The table lists the minimum direct gaps of 10 crystals of three elements, calculated with WC in FLEUR. The crystal structures had been relaxed beforehand with PBEsol. The column for mean atomic mass is derived from the formula and does not depend on the calculations.

| crystal | structure | minimum direct gap (eV) | mean atomic mass (u) |
|---|---|---|---|
| Pb5Se2S3 | R-3m | 0.2 | 129.0 |
| Pb2SeS | R-3m | 0.2 | 131.4 |
| TaAlFe2 | Heusler | 0.3 | 79.9 |
| NaMgSb | P4/nmm | 1.2 | 56.4 |
| B2SbAs | R3m | 1.4 | 54.6 |
| SiSnC2 | P3m1 | 2.0 | 42.7 |
| ZrSnO4 | Cmmm | 2.1 | 45.7 |
| SrHfO3 | cubic perovskite | 3.9 | 62.8 |
| ZrHfO4 | P-4m2 | 4.3 | 55.6 |
| HfSiO4 | I4_1/amd | 5.8 | 45.1 |

For B2SbAs and ZrHfO4, the mean atomic mass is almost the same (54.6 u versus 55.6 u), whereas the minimum direct gap differs distinctly (1.4 eV versus 4.3 eV). In most cases, the minimum direct gap is smaller where the mean atomic mass is higher. The tendency does not hold for SrHfO3 relative to B2SbAs: with 62.8 u against 54.6 u, SrHfO3 has the higher mean atomic mass, but its minimum direct gap of 3.9 eV is larger than that of B2SbAs, 1.4 eV. The 3 crystals that contain hafnium have a mean minimum direct gap of 4.7 eV, the others one of 1.1 eV.